**Computed density of states near the Fermi level and mean nearest-neighbour distance for a set of films that contain tin**

The table below summarises the density of states near the Fermi level and mean nearest-neighbour distance of 8 films that contain tin. All values were obtained from PBE calculations performed in GPAW.

```
crystal          crystal structure                     film  DOS within 0.2 eV of the Fermi level (states/eV per atom)  mean nearest-neighbour distance (Å)
Cu3Sn(10-10)              P6_3/mmc                    9.7 Å                                                       0.39                                2.589
Li2AgSn(110)                 F-43m                    4.7 Å                                                       0.41                                2.736
MgCu2SnSe4(100)               C2/m                    6.3 Å                                                       0.45                                2.453
Si2GeSnC2(100)               I-4m2                    5.3 Å                                                       0.49                                2.033
Sn2Bi3(11-20)                    –  12 Å, Sn at the surface                                                       0.58                                3.024
ZrSn2(010)                    Fddd                    4.8 Å                                                       0.76                                2.981
CoSn(10-10)                 P6/mmm                    6.1 Å                                                       1.21                                2.543
GaCo2Sn(110)                P4/mmm                    4.3 Å                                                       1.41                                2.552
```

Sn2Bi3(11-20) shows the largest mean nearest-neighbour distance of the set (3.024 Å). At the other end lies Si2GeSnC2(100), with 2.033 Å. The density of states near the Fermi level and the mean nearest-neighbour distance do not appear to be related in any systematic way here.